We calculated the band gap and density of 8 crystals of space group P-4m2 with r2SCAN in VASP, and the table collects the results.

```
crystal,band gap (eV),density (g/cm³)
Hf8N5,0.0,13.531
TaSiC2,0.0,7.827
Ge2SnPb,0.0,6.433
ZnPbTe2,0.5,5.919
Al2BiAs,0.6,5.168
CdSnP2,0.3,4.779
MgScGaC2,0.6,3.719
Si11Ge,0.7,2.598
```

The density and the band gap tend to move in opposite directions: a higher density usually means a smaller band gap. ZnPbTe2 and CdSnP2 go against this tendency: ZnPbTe2 has the higher density (5.919 g/cm³ against 4.779 g/cm³), yet its band gap, 0.5 eV, is larger than that of CdSnP2, 0.3 eV.